We start with 8 crystals that contain mercury. Their band gaps were calculated with HISS in the unnamed code, and the table shows the results. Before these calculations, the structures had been relaxed with another method, r2SCAN. The mean atomic mass was not obtained from the calculations but simply worked out from each formula.

```
crystal,structure,band gap (eV),mean atomic mass (u)
CdHg2S3,Imm2,1.33,101.6
MgHg2S3,Imm2,1.92,86.9
Cu2HgSnSe4,I-42m,0.66,95.3
Zn2CdHgSe4,R3m,1.36,95.0
Zn2CdHgS4,R3m,2.08,71.5
Zn2CdHgTe4,R3m,1.38,119.3
ZnHgSe2,Pmn2_1,1.21,106.0
HgSnPb2Te4,P2/m,0.00,155.5
```

At one end of the range is Zn2CdHgS4, whose band gap is largest in the table at 2.08 eV, and at the other end is HgSnPb2Te4, whose band gap is smallest, at 0.00 eV. The mean atomic mass runs against the band gap here. In most pairs of crystals, the one with the larger band gap has the lower mean atomic mass. Zn2CdHgTe4 and Cu2HgSnSe4 are an example that does not fit. Although the band gap of Zn2CdHgTe4 is larger (1.38 eV, versus 0.66 eV for Cu2HgSnSe4), its mean atomic mass is higher (119.3 u, versus 95.3 u). Compare Zn2CdHgS4 2.08 eV, Zn2CdHgSe4 1.36 eV, Zn2CdHgTe4 1.38 eV. These crystals differ in one element only, taken from successive periods of the same group, yet the band gap does not move steadily one way. The mean band gap is 1.78 eV for the 3 crystals that contain sulfur and 0.92 eV for all other crystals in the table.